Calculated maximum atomic spin moment and substitution energy for antimony-doped crystals

I calculated the maximum atomic spin moment and substitution energy of 14 antimony-doped crystals with PBEsol, using VASP, and collected the results in the following table.

```
crystal,crystal structure,defect,max. spin moment of an atom (μB),substitution energy (eV)
Ti3Pb2O8,C2/m,"Sb-doped, cell of 26 atoms",0.20,0.977
Mn2Ge,P6_3/mmc,"Sb-doped, cell of 36 atoms",2.27,0.973
ZrNi4Sn,F-43m,"Sb-doped, cell of 24 atoms",0.11,0.294
Zn4CdSe4S,R3m,"Sb-doped, cell of 30 atoms",0.24,2.435
CdS,wurtzite,"Sb-doped, cell of 36 atoms",0.21,2.685
SnS2,–,"Sb-doped, sheet, cell of 36 atoms",0.18,2.313
SiO2,P6_322,"Sb-doped, cell of 36 atoms",0.24,6.488
RbLiS,P4/nmm,"Sb-doped, cell of 24 atoms",0.27,3.453
Na2Mn2AsP,P4mm,"Sb-doped, cell of 24 atoms",1.72,1.347
Be3CdSe3S,R3m,"Sb-doped, cell of 32 atoms",0.21,3.112
Bi2S3,–,"Sb-doped, sheet, cell of 30 atoms",0.23,1.875
RbKTiCl6,F-43m,"Sb-doped, cell of 36 atoms",0.21,4.383
Mg2CdSeS2,Cmc2_1,"Sb-doped, cell of 36 atoms",0.27,3.987
Mg3Al2O6,R3m,"Sb-doped, cell of 44 atoms",0.20,6.431
```

The substitution energy ranged from 0.294 eV for Sb-doped ZrNi4Sn to 6.488 eV for Sb-doped SiO2. Sorting the crystals by substitution energy did not bring them into any recognisable order of maximum atomic spin moment.

Each defect was neutral, and its energy was calculated for atoms exchanged with the pure elements.